## How crystals of three elements compare in maximum zone-centre phonon frequency without LO shift and bulk modulus

Here are 8 crystals of three elements, each with its maximum zone-centre phonon frequency without LO shift and bulk modulus. The numbers come from calculations with MACE-MPA-0, run in MACE.

| crystal | structure | max. phonon at Γ, no LO shift (cm⁻¹) | bulk modulus (GPa) |
|---|---|---|---|
| ZrVC2 | P4/mmm | 654.7 | 244 |
| SiSn2Pb | P2_1/m | 264.7 | 35 |
| Hf3SnS8 | P2 | 359.5 | 69 |
| Ta3Nb2C5 | Cm | 568.8 | 312 |
| MnIrS4 | P2_1/c | 376.8 | 176 |
| Ti3PtSi4 | Pm | 356.8 | 131 |
| Hg2SeS | P3m1 | 219.3 | 43 |
| MgCuO2 | Ama2 | 559.2 | 110 |

The maximum zone-centre phonon frequency without LO shift and the bulk modulus mostly move together. A higher maximum zone-centre phonon frequency without LO shift usually comes with a higher bulk modulus. ZrVC2 and Ta3Nb2C5 go against this tendency. ZrVC2 has the higher maximum zone-centre phonon frequency without LO shift, 654.7 cm⁻¹ against 568.8 cm⁻¹. Yet its bulk modulus is lower, 244 GPa against 312 GPa.